## Effective electron mass and band gap of crystals that contain aluminium

The table lists the effective electron mass and band gap of 8 crystals that contain aluminium, calculated with revPBE in SIESTA. Before these calculations, the structures had been relaxed with PBEsol. Mean atomic mass: taken from the formula, not from the calculations.

\begin{tabular}{lrrr}
\hline
crystal & electron mass (mₑ) & mean atomic mass (u) & band gap (eV) \\
\hline
AlIn2N3 (P-3m1) & 0.193 & 49.8 & 1.2 \\
LuAl2BiO6 (P4/mmm) & 0.336 & 53.4 & 2.5 \\
LaLu2AlO6 (I4/m) & 0.353 & 61.2 & 2.1 \\
Lu2YAlO6 (I4/m) & 0.372 & 56.2 & 3.1 \\
LuYAl2O6 (P4/mmm) & 0.459 & 41.4 & 3.1 \\
ScAlO3 (I4/mcm) & 1.215 & 24.0 & 2.8 \\
BaHfAl2O6 (I-42m) & 1.681 & 46.6 & 3.5 \\
BaZrAl2O6 (I-42m) & 2.069 & 37.9 & 3.1 \\
\hline
\end{tabular}

Crystals with a larger effective electron mass mostly have a larger band gap as well. ScAlO3 and Lu2YAlO6 go against this. ScAlO3 has the larger effective electron mass (1.215 mₑ against 0.372 mₑ), yet its band gap is smaller: 2.8 eV against 3.1 eV. The effective electron mass is largest for BaZrAl2O6 (2.069 mₑ) and smallest for AlIn2N3 (0.193 mₑ). For the 4 crystals that contain lutetium, the effective electron mass averages 0.380 mₑ. For the remaining crystals it averages 1.290 mₑ.

The calculations say nothing about whether every one of these crystals can be made. Some have only been described on paper.